Crystals of three elements and their minimum direct gaps

We calculated the minimum direct gaps of 11 crystals of three elements with GLLB-SC, using GPAW, and the results are listed below. The geometries come from an earlier relaxation with r2SCAN. Unlike the other columns, the mean atomic mass is taken from the formula and not from the calculations.

```
crystal,mean atomic mass (u),minimum direct gap (eV)
AlPO4 (C222_1),20.3,10.04
PbZrO3 (cubic perovskite),69.3,4.66
SnSiO4 (Cmmm),35.1,4.59
Si3Ge3N8 (Imm2),29.6,3.99
GeSnSe4 (I-4),84.5,2.66
Cu4ICl3 (P-43m),60.9,2.32
ZnIn2Se4 (I-4),87.3,2.03
ZnCd3Se4 (Pm),89.8,1.50
BaCd2P2 (P-3m1),84.8,1.50
Cu2SiSe3 (Cc),65.3,1.31
Al2Ga3Sb5 (Imm2),87.2,1.06
```

Crystals with a higher mean atomic mass tend to have a smaller minimum direct gap, though not in every case. The tendency does not hold for ZnIn2Se4 and Cu2SiSe3. The mean atomic mass of ZnIn2Se4 is 87.3 u and that of Cu2SiSe3 is 65.3 u, but the minimum direct gap of ZnIn2Se4 (2.03 eV) is larger than that of Cu2SiSe3 (1.31 eV). The 3 crystals that contain oxygen have a mean minimum direct gap of 6.43 eV. For the others the mean is 2.05 eV. The largest minimum direct gap in the table belongs to AlPO4 (10.04 eV). The smallest minimum direct gap belongs to Al2Ga3Sb5 (1.06 eV).